**Calculated maximum atomic spin moment and work function of films that contain iron**

Table contents: maximum atomic spin moment and work function of 8 films that contain iron, from optB88-vdW calculations performed with SIESTA 5.4.2. The calculations used structures relaxed at the PBEsol level.

```
crystal          crystal structure    film  max. spin moment of an atom (μB)  work function (eV)
FeB(001)                      Pnma   7.9 Å                               1.8                 4.8
Fe2CoPd(001)                  Cmcm   6.1 Å                               3.0                 4.7
MnFeNiPd(110)                 P4mm   3.8 Å                               4.0                 4.5
FeNi(11-20)                WC type   8.6 Å                               3.0                 4.0
FeTe2(001)                    Pnnm   7.7 Å                               2.1                 4.6
FeNiPt2(110)                  Pmmm   6.5 Å                               3.2                 5.2
Mn2Fe3(010)                   Fmmm   7.8 Å                               2.5                 4.7
Mn3FeTe4(10-10)              P-3m1  10.6 Å                               3.8                 4.7
```

The work function of FeNiPt2(110), 5.2 eV, is the maximum of the set. The minimum, 4.0 eV, belongs to FeNi(11-20). Within this table, maximum atomic spin moment does not follow work function in any evident way.